Crystals that contain aluminium: effective hole mass, effective electron mass and mean nearest-neighbour distance

We calculated the effective hole mass, effective electron mass and mean nearest-neighbour distance of 11 crystals that contain aluminium. The method was AM05, and the program was VASP. Calculations of this kind do not show whether all of these crystals can be made. Some of them exist only on paper.

```
crystal,structure,hole mass (mₑ),electron mass (mₑ),mean nearest-neighbour distance (Å)
YAl2InN4,Cm,1.587,0.23,1.962
Al4GaBN6,P3m1,0.848,0.32,1.811
LuYAl2O6,I-42m,1.006,0.71,1.949
AlBN2,P3m1,0.843,0.49,1.641
AlGaIn2Se4,Pm,0.435,0.24,2.503
AlGaInAs3,C222_1,0.097,0.04,2.495
Al3GaOs2,C2,0.187,0.54,2.573
AlSb,wurtzite,0.212,0.15,2.673
AlInSe2,Pmn2_1,0.438,0.26,2.496
LaScAl2O6,P4/mmm,0.763,0.71,1.996
Na2AlGaS4,I-4,0.743,0.30,2.395
```

Of all crystals listed, AlSb has the largest mean nearest-neighbour distance (2.673 Å). AlBN2 has the smallest mean nearest-neighbour distance (1.641 Å). The effective hole mass generally decreases with increasing mean nearest-neighbour distance. This holds for most, though not necessarily all, of the crystals. Compare YAl2InN4 with AlBN2. The mean nearest-neighbour distance is 1.962 Å for YAl2InN4 and 1.641 Å for AlBN2. The effective hole mass, however, is 1.587 mₑ for YAl2InN4 and 0.843 mₑ for AlBN2, so that of YAl2InN4 is larger.